## A table of densities for crystals that contain platinum

Using LDA in VASP, we calculated the densities of 17 crystals that contain platinum, and the results are listed below. Unlike the other columns, the mean atomic mass comes straight from the formula rather than from the calculations.

| crystal | density (g/cm³) | mean atomic mass (u) |
|---|---|---|
| PtRh (rock salt) | 15.25 | 149.00 |
| Pt2SeS (P6/mmm) | 9.87 | 125.30 |
| PtS2 (rutile) | 8.03 | 86.40 |
| Ni3Pt (Cu3Au type) | 13.61 | 92.79 |
| CdPt (P4/mmm) | 15.87 | 153.75 |
| PtAs2 (Pa-3) | 10.87 | 114.97 |
| Pt3Tc (Cu3Au type) | 19.55 | 170.56 |
| PtBi (NiAs type) | 15.12 | 202.03 |
| Sr2Pt (antifluorite) | 6.65 | 123.44 |
| Pt3Bi (Cu3Au type) | 19.27 | 198.56 |
| GaPt3 (Cu3Au type) | 18.79 | 163.74 |
| PtTe (R-3m) | 12.16 | 161.34 |
| PtSe2 (fluorite) | 10.01 | 117.67 |
| HgPt3 (Cu3Au type) | 20.66 | 196.46 |
| PtS (P4_2/mmc) | 10.49 | 113.57 |
| YPt (rock salt) | 10.57 | 141.99 |
| ScPt (CsCl type) | 11.77 | 120.02 |

On the whole, density and mean atomic mass go together here: where the density is higher, the mean atomic mass is usually higher too. Counterexample: Ni3Pt, density 13.61 g/cm³, mean atomic mass 92.79 u, against Pt2SeS, density 9.87 g/cm³, mean atomic mass 125.30 u. The density is higher for Ni3Pt, the mean atomic mass lower. Comparing Pt2SeS and Ni3Pt, Pt2SeS has heavier atoms but still ends up less dense. The roomier packing of Pt2SeS (21.08 Å³ per atom, versus 11.32 Å³) is what does it, since density is mean atomic mass divided by volume per atom. Likewise, the density of PtS (10.49 g/cm³) is higher than that of Sr2Pt (6.65 g/cm³), yet the mean atomic mass of PtS is lower, at 113.57 u against 123.44 u. The lower density of Sr2Pt compared with PtS is explained by volume per atom. Its atoms occupy 30.82 Å³ each, against 17.97 Å³ in PtS, which more than offsets their higher mass. Density is simply mean atomic mass over volume per atom. The 3 crystals that contain sulfur have a mean density of 9.46 g/cm³. The rest average 14.30 g/cm³.